**Calculated surface energy, electron affinity and minimum direct gap for films that contain rubidium**

The table lists the surface energy, electron affinity and minimum direct gap of 10 films that contain rubidium, calculated with PBE in VASP 6.6.1.

\begin{tabular}{lrrrrr}
\hline
crystal & crystal structure & film & surface energy (J/m²) & electron affinity (eV) & minimum direct gap (eV) \\
\hline
Rb2NiTe2(010) & Immm & 8.2 Å & 0.29 & 2.87 & 0.8 \\
CsRbLu2Se4(010) & C2/m & 4.2 Å & 0.27 & 2.43 & 2.5 \\
RbBiO2(001) & C2/c & 7.6 Å & 0.26 & 2.29 & 2.1 \\
CsRbH2(11-20) & R-3m & 8.8 Å & 0.20 & 0.92 & 2.2 \\
Rb2PdC2(11-20) & P-3m1 & 5.5 Å & 0.20 & 0.71 & 1.1 \\
Rb3Bi(0001) & P6\_3/mmc & 5.8 Å & 0.15 & 2.02 & 0.3 \\
RbLaCl4(11-20) & R-3m & 7.6 Å & 0.14 & 3.17 & 3.9 \\
CsRbI2(11-20) & R-3m & 10.8 Å & 0.14 & 1.79 & 3.4 \\
RbKCl2(110) & P4/mmm & 16.4 Å & 0.10 & 1.30 & 4.8 \\
RbNaICl(110) & P4mm & 6.5 Å & 0.09 & 1.86 & 4.1 \\
\hline
\end{tabular}

RbKCl2(110) tops the table in minimum direct gap with 4.8 eV, while Rb3Bi(0001) is at the bottom with 0.3 eV. On the whole, the minimum direct gap is smaller where the surface energy is higher. Compare CsRbLu2Se4(010) and Rb3Bi(0001): the surface energy of CsRbLu2Se4(010) is higher (0.27 J/m² against 0.15 J/m²), but its minimum direct gap is larger (2.5 eV against 0.3 eV). Crystals that contain chlorine (3 in the table) average 4.3 eV in minimum direct gap, the rest 1.8 eV.